# Films with (010) faces: density of states near the Fermi level and work function

The table lists density of states near the Fermi level and work function for 14 films with (010) faces, calculated with PBEsol in GPAW 26.7.0.

```
crystal,crystal structure,film,DOS within 0.2 eV of the Fermi level (states/eV per atom),work function (eV)
Ca3Au(010),Pnma,9.7 Å,0.91,2.70
HfIn(010),Pnma,6.1 Å,1.11,4.40
TaW2Si4Ge2(010),Cm,9.2 Å,0.66,4.37
Al3Cu2Ir(010),Cmmm,6.3 Å,0.37,4.77
TiAl2(010),Cmmm,12.1 Å,0.47,4.32
NbW(010),Cmmm,11.3 Å,0.79,4.70
GaNi2Bi(010),Pmc2_1,18.0 Å,0.42,4.30
AgAu(010),Pmmn,12.1 Å,0.32,4.71
NaO2(010),Pnnm,5.6 Å,1.18,4.83
TiWAsP(010),Imm2,8.3 Å,0.56,4.56
Ce2ZnCu3(010),Cm,4.4 Å,2.59,3.54
Pd2SiGe(010),P2_1/m,6.9 Å,0.36,4.58
HfTaNbC3(010),Imm2,6.7 Å,0.23,3.38
MgAl3Si2(010),–,"7 Å, Si at the surface",0.36,3.92
```

No clear relation between work function and density of states near the Fermi level is seen in this table. The highest density of states near the Fermi level in the table belongs to Ce2ZnCu3(010) (2.59 states/eV per atom), the lowest to HfTaNbC3(010) (0.23 states/eV per atom).